Using VASP and PBE, we obtained the substitution energy and maximum atomic spin moment of 15 point defects in crystals that contain magnesium, listed in the table that follows.

| crystal | crystal structure | defect | substitution energy (eV) | max. spin moment of an atom (μB) |
|---|---|---|---|---|
| Mg2Zn3O5 | C2/m | N-doped, cell of 30 atoms | 4.866 | 0.256 |
| Mg4GeSnO8 | P3m1 | Ag-doped, cell of 28 atoms | 5.976 | 0.445 |
| Mg2SiGeN4 | Pc | C-doped, cell of 32 atoms | 3.791 | 0.338 |
| MgTe2 | Pa-3 | I-doped, cell of 24 atoms | 0.141 | 0.336 |
| Mg4Zn3O7 | C2/m | N-doped, cell of 42 atoms | 5.078 | 0.272 |
| Mg2SiSnN4 | I-4 | Al-doped, cell of 32 atoms | -1.201 | 0.072 |
| BaMgSe2 | R-3m | P-doped, cell of 28 atoms | 2.651 | 0.269 |
| Mg4Si3SnN8 | C2 | Ga-doped, cell of 32 atoms | 3.599 | 0.101 |
| ScAlMgO4 | R3m | Zn-doped, cell of 28 atoms | 5.533 | 0.181 |
| MgZnO2 | P3m1 | Cu-doped, cell of 36 atoms | 2.593 | 0.585 |
| MgVAs2 | P6_3/mmc | Ag-doped, cell of 32 atoms | 1.678 | 0.874 |
| MgO | rock salt | N-doped, cell of 54 atoms | 6.004 | 0.443 |
| Mg2Zr3O8 | P6_3mc | La-doped, cell of 26 atoms | 3.413 | 0.358 |
| MgZnW2O8 | P2 | F-doped, cell of 24 atoms | 0.409 | 0.649 |
| CaMgF4 | Cmmm | Li-doped, cell of 24 atoms | 5.179 | 0.186 |

Comparing the maximum atomic spin moment with the substitution energy, no clear trend emerges across these crystals. Splitting the table, we find a mean substitution energy of 4.234 eV for the 8 crystals that contain oxygen and of 2.263 eV for all others. N-doped MgO has the highest substitution energy in the table, at 6.004 eV, and Al-doped Mg2SiSnN4 has the lowest substitution energy, at -1.201 eV. Each defect is neutral, and its energy is defined for atoms exchanged with the pure elements.